Listed below are 8 point defects in crystals that contain oxygen. Their maximum atomic spin moment and gap between filled and empty levels were calculated in VASP 6.6.1 with MS2. Crystal structures relaxed with PBE before these calculations.

\begin{tabular}{lrrrr}
\hline
crystal & crystal structure & defect & max. spin moment of an atom (μB) & gap between filled and empty levels (eV) \\
\hline
Li2MgPbP2O8 & P-3 & 12.5\% N & 0.57 & 1.220 \\
ZnWO4 & P2/c & Cu-doped, cell of 24 atoms & 0.72 & 0.719 \\
MgCO3 & R-3c & 12.5\% B & 0.25 & 0.504 \\
HfSiO4 & F-43m & Ga-doped, cell of 24 atoms & 0.11 & 0.000 \\
MgSiO3 & Imm2 & 16.7\% Al & 0.10 & 0.000 \\
CsNaH2O2 & Pm & Na vacancy, cell of 47 atoms & 0.29 & 0.000 \\
YTaO4 & P2/c & Hf-doped, cell of 24 atoms & 0.25 & 0.062 \\
LaYTa2O8 & P2 & 12.5\% Cl & 0.63 & 0.220 \\
\hline
\end{tabular}

Mostly, a crystal with a larger gap between filled and empty levels also has a larger maximum atomic spin moment. For MgCO3 with 12.5% B the gap between filled and empty levels is larger than for the Na vacancy in CsNaH2O2 (0.504 eV, 0.000 eV), but the maximum atomic spin moment is smaller (0.25 μB, 0.29 μB). Averaged over the 3 crystals that contain magnesium, gap between filled and empty levels is 0.575 eV. The remaining crystals average 0.200 eV.